**Crystals that contain chlorine compared by shear modulus, transverse speed of sound and bulk modulus**

The table below lists the shear modulus, transverse speed of sound and bulk modulus of 10 crystals that contain chlorine, calculated with PBE in the unnamed plane-wave code.

```
crystal	shear modulus (GPa)	transverse speed of sound (km/s)	bulk modulus (GPa)
Cd2AgCCl (P4/mmm)	23.72	1.883	72
BaClF (P4/nmm)	18.02	2.018	41
Na2Li4MnCl8 (I4/mmm)	12.47	2.380	24
Ag2Cl (CdI2 type)	12.32	1.331	53
KCl (rock salt)	9.23	2.201	16
CsNiCl3 (P6_3/mmc)	6.60	1.372	15
Tl2WCl6 (Fm-3m)	5.18	0.994	13
Rb2WCl6 (Fm-3m)	5.12	1.204	10
Rb2TaCl6 (Fm-3m)	5.07	1.218	10
Cs2SnCl6 (Fm-3m)	4.23	1.152	8
```

There is a broad tendency for the transverse speed of sound to follow the shear modulus, so that a higher shear modulus mostly comes with a higher transverse speed of sound. Among the crystals that break the pattern are Cd2AgCCl and Na2Li4MnCl8, where a higher shear modulus for Cd2AgCCl (23.72 GPa against 12.47 GPa) goes with a lower transverse speed of sound (1.883 km/s against 2.380 km/s).